Table 1 lists the band gap and effective electron mass of 7 crystals that contain potassium. I calculated all values with PBEsol in CP2K. I took the crystal structures from earlier relaxations performed with PBE.

```
crystal            band gap (eV)  electron mass (mₑ)
K4Na2Al2As3P (Cm)          1.029                0.15
K2NaAlAsP (Ima2)           1.137                0.17
K4Na2Al2AsP3 (Cm)          1.252                0.18
KLuTi2O6 (Amm2)            2.377                1.82
KLiTaNbO6 (R3)             2.565                0.85
K3NbO8 (I-42m)             2.685                2.25
KNaBr2F8 (I422)            2.883                1.21
```

I find the largest band gap for KNaBr2F8 (2.883 eV) and the smallest band gap for K4Na2Al2As3P (1.029 eV). The band gap and the effective electron mass broadly go together in this table. A larger band gap usually comes with a larger effective electron mass. An exception is KLiTaNbO6: its band gap of 2.565 eV is larger than that of KLuTi2O6 (2.377 eV), but its effective electron mass is smaller, 0.85 mₑ compared with 1.82 mₑ. The mean band gap is 1.139 eV among the 3 crystals that contain phosphorus and 2.627 eV among those that do not.

The band gaps reported here were obtained with PBEsol, which usually underestimates band gaps compared with experiment.